## Calculated electron affinity, minimum direct gap and ionisation energy of films with (11-20) faces

This entry records calculated electron affinity, minimum direct gap and ionisation energy for 8 films with (11-20) faces. All values were obtained with PBE as implemented in the unnamed plane-wave code.

```
crystal,crystal structure,film,electron affinity (eV),minimum direct gap (eV),ionisation energy (eV)
MgZnCdO3(11-20),P3m1,9.4 Å,4.3,0.869,5.092
Li4CdP2(11-20),R-3m,8.7 Å,3.2,1.056,4.234
In5AsP4(11-20),R3m,6.4 Å,4.5,0.924,5.158
Y2O3(11-20),P-3m1,5.5 Å,1.7,2.251,3.838
Mg3ZnO4(11-20),R-3m,6.0 Å,3.4,1.440,4.822
MgZn3O4(11-20),P3m1,6.6 Å,4.1,1.791,5.873
Cd5Te4Se(11-20),R3m,9.2 Å,4.1,1.335,5.386
Ga2SbP(11-20),R3m,6.2 Å,4.7,0.376,4.912
```

Of the crystals in the table, Y2O3(11-20) has the largest minimum direct gap (2.251 eV) and Ga2SbP(11-20) the smallest (0.376 eV). There is a general tendency for the minimum direct gap to be smaller in crystals whose electron affinity is larger. Comparing MgZn3O4(11-20) with Li4CdP2(11-20) gives a counterexample. The electron affinity is larger for MgZn3O4(11-20) (4.1 eV against 3.2 eV), while the minimum direct gap is larger (1.791 eV against 1.056 eV). Averaged over the 3 crystals that contain phosphorus, the minimum direct gap is 0.785 eV. For the others the average is 1.537 eV.